The values in this table are calculated work function and density of states near the Fermi level for 15 films that contain nitrogen, obtained with PBE as implemented in VASP 6.6.1. Before these calculations, all structures had been relaxed with PBEsol.

| crystal | crystal structure | film | work function (eV) | DOS within 0.2 eV of the Fermi level (states/eV per atom) |
|---|---|---|---|---|
| Zr6BCN2(0001) | – | 10 Å, B at the surface | 4.937 | 0.8 |
| TaMoN2(10-10) | P-3m1 | 7.4 Å | 4.361 | 0.4 |
| InBSbN(11-20) | R3m | 9.0 Å | 4.350 | 0.3 |
| VMoN2(11-20) | P-6m2 | 8.5 Å | 4.280 | 0.6 |
| TiMoN2(10-10) | P-3m1 | 4.9 Å | 4.279 | 0.5 |
| TaNbN2(11-20) | P-6m2 | 5.9 Å | 4.176 | 0.5 |
| TaVN2(11-20) | P-6m2 | 8.5 Å | 4.078 | 0.4 |
| VN(11-20) | WC type | 6.8 Å | 4.074 | 0.7 |
| Sc2CuGeN4(11-20) | P-6m2 | 8.5 Å | 3.910 | 0.1 |
| HfTi3N2(010) | Amm2 | 13.9 Å | 3.558 | 0.7 |
| V2N(110) | I4_1/amd | 7.0 Å | 3.546 | 0.9 |
| Ti2N(110) | I4_1/amd | 4.4 Å | 3.247 | 1.3 |
| TiN(110) | rock salt | 4.5 Å | 3.199 | 0.5 |
| HfTi4N5(001) | Immm | 7.6 Å | 3.013 | 0.5 |
| Zr3CN2(010) | Immm | 4.6 Å | 2.399 | 0.5 |

Of all entries, Zr6BCN2(0001) has the largest work function (4.937 eV) and Zr3CN2(010) the smallest (2.399 eV). Within this table, the work function does not follow the density of states near the Fermi level in any clear way. The 3 crystals that contain molybdenum have a mean work function of 4.307 eV, the others one of 3.707 eV.